## Calculated volume per atom, electron–phonon coupling constant and basal-plane phonon-limited resistivity at 300 K of crystals of space group P-62m

Below are 10 crystals of space group P-62m with their volume per atom, electron–phonon coupling constant and basal-plane phonon-limited resistivity at 300 K. The values come from calculations with r2SCAN, run in the unnamed plane-wave code.

\begin{tabular}{lrrr}
\hline
crystal & volume per atom (Å³) & electron–phonon coupling λ & basal-plane phonon-limited resistivity at 300 K (μΩ cm) \\
\hline
Sc3Al3Ga2Ni & 17.0 & 0.180 & 29.7 \\
Zr3Al3Ag2Pd & 18.3 & 0.247 & 93.9 \\
Zr3Al3NiCu2 & 16.3 & 0.277 & 122.5 \\
TaMoSi & 15.2 & 0.294 & 80.9 \\
Ti6Si2Ge & 15.9 & 0.328 & 103.9 \\
Pd2Si & 14.1 & 0.359 & 24.7 \\
TiTaSi & 15.6 & 0.367 & 86.8 \\
ScRuGe & 16.1 & 0.375 & 1125.9 \\
Rh5Mo & 13.9 & 0.393 & 20.5 \\
Cu2Ge & 13.1 & 0.494 & 17.1 \\
\hline
\end{tabular}

The basal-plane phonon-limited resistivity at 300 K is highest for ScRuGe (1125.9 μΩ cm) and lowest for Cu2Ge (17.1 μΩ cm). Crystals with a higher basal-plane phonon-limited resistivity at 300 K mostly have a larger volume per atom. Compare Ti6Si2Ge and Sc3Al3Ga2Ni. Ti6Si2Ge has a higher basal-plane phonon-limited resistivity at 300 K, 103.9 μΩ cm against 29.7 μΩ cm. Yet its volume per atom is smaller, 15.9 Å³ against 17.0 Å³. Among the crystals, 3 contain germanium. On average, their basal-plane phonon-limited resistivity at 300 K is 415.6 μΩ cm. The remaining crystals average 65.6 μΩ cm.